This table gives the volume per atom and density of 13 crystals of the CsCl type as calculated with PBE in the unnamed plane-wave code. Unlike the other columns, the mean atomic mass needs no calculation. It is fixed by the chemical formula.

```json
[
  {"crystal": "BiSb", "volume per atom (Å³)": 29.53, "mean atomic mass (u)": 165.37, "density (g/cm³)": 9.3},
  {"crystal": "InRh", "volume per atom (Å³)": 16.96, "mean atomic mass (u)": 108.86, "density (g/cm³)": 10.7},
  {"crystal": "InAs", "volume per atom (Å³)": 22.91, "mean atomic mass (u)": 94.87, "density (g/cm³)": 6.9},
  {"crystal": "HgW", "volume per atom (Å³)": 17.81, "mean atomic mass (u)": 192.22, "density (g/cm³)": 17.9},
  {"crystal": "NaBe", "volume per atom (Å³)": 19.35, "mean atomic mass (u)": 16.00, "density (g/cm³)": 1.4},
  {"crystal": "EuBi", "volume per atom (Å³)": 34.52, "mean atomic mass (u)": 180.47, "density (g/cm³)": 8.7},
  {"crystal": "CuGe", "volume per atom (Å³)": 15.34, "mean atomic mass (u)": 68.09, "density (g/cm³)": 7.4},
  {"crystal": "BP", "volume per atom (Å³)": 10.02, "mean atomic mass (u)": 20.89, "density (g/cm³)": 3.5},
  {"crystal": "GaN", "volume per atom (Å³)": 10.32, "mean atomic mass (u)": 41.87, "density (g/cm³)": 6.7},
  {"crystal": "CuF", "volume per atom (Å³)": 10.91, "mean atomic mass (u)": 41.27, "density (g/cm³)": 6.3},
  {"crystal": "BaOs", "volume per atom (Å³)": 25.91, "mean atomic mass (u)": 163.78, "density (g/cm³)": 10.5},
  {"crystal": "ZrC", "volume per atom (Å³)": 12.47, "mean atomic mass (u)": 51.62, "density (g/cm³)": 6.9},
  {"crystal": "EuMn", "volume per atom (Å³)": 26.57, "mean atomic mass (u)": 103.45, "density (g/cm³)": 6.5}
]
```

The mean atomic mass and the density move mostly in the same direction: a higher mean atomic mass usually goes with a higher density. The mean atomic mass of EuBi is higher than that of InRh, 180.47 u compared with 108.86 u, and still its density is lower: 8.7 g/cm³ for EuBi, 10.7 g/cm³ for InRh.

Why is EuBi less dense than InRh when its atoms are heavier? They take up more room, at 34.52 Å³ per atom against 16.96 Å³. A further exception is EuMn: its mean atomic mass of 103.45 u is higher than that of ZrC (51.62 u), yet its density of 6.5 g/cm³ is lower than that of ZrC, which is 6.9 g/cm³. The lower density of EuMn comes from the space its atoms occupy. Its volume per atom is 26.57 Å³, while that of ZrC is 12.47 Å³, and this more than makes up for the heavier atoms of EuMn. Of all crystals in the table, HgW has the highest density, at 17.9 g/cm³, and NaBe the lowest, at 1.4 g/cm³.